# Computed values of formation energy and mean nearest-neighbour distance for crystals that contain oxygen

The following table contains calculated formation energy and mean nearest-neighbour distance for 9 crystals that contain oxygen. The calculations used SevenNet-0 as implemented in SevenNet 0.13.0.

| crystal | formation energy (eV/atom) | mean nearest-neighbour distance (Å) |
|---|---|---|
| HfO2 (C2/m) | −3.552 | 2.0006 |
| CaOsSO2 (P4/mmm) | −1.353 | 2.2109 |
| NbInO4 (P2_1/c) | −2.079 | 2.0319 |
| PbO2 (Pa-3) | −0.812 | 2.2313 |
| LiH2ClO (Cmcm) | −1.415 | 1.4429 |
| TaNbO5 (Pm) | −2.720 | 1.9496 |
| Mg2TiGeO6 (R3) | −2.523 | 1.9525 |
| Sr2TiTaO6 (P4/mmm) | −3.076 | 2.1696 |
| PaYO4 (I4_1/amd) | −3.744 | 2.3142 |

Among the crystals listed, the formation energy gives no clear indication of the mean nearest-neighbour distance. The formation energy is highest for PbO2, at −0.812 eV/atom, and lowest for PaYO4, at −3.744 eV/atom.